The table below lists the minimum direct gaps of 6 crystals that contain selenium, calculated with WC in PySCF 2.15.1. All structures had been relaxed with rev-vdW-DF2 before these calculations were made. The mean atomic mass is not a result of the calculations. It follows directly from the chemical formula.

```
crystal           minimum direct gap (eV)  mean atomic mass (u)
Ge2SeS (P2_1/m)                       1.0                  64.1
Ge4Se3S (Pm)                          0.9                  69.9
GeSe (Pnma)                           0.8                  75.8
Mo2TeSe2S (P3m1)                      0.7                  84.9
PbSe (Cmcm)                           0.7                 143.1
ZnPbSe2 (P-6m2)                       0.3                 107.6
```

The mean atomic mass and the minimum direct gap tend to run in opposite directions: where the mean atomic mass is higher, the minimum direct gap is usually smaller. Compare PbSe and ZnPbSe2: the mean atomic mass is 143.1 u for PbSe and 107.6 u for ZnPbSe2, so PbSe has the higher mean atomic mass. Its minimum direct gap, however, is larger: 0.7 eV against 0.3 eV.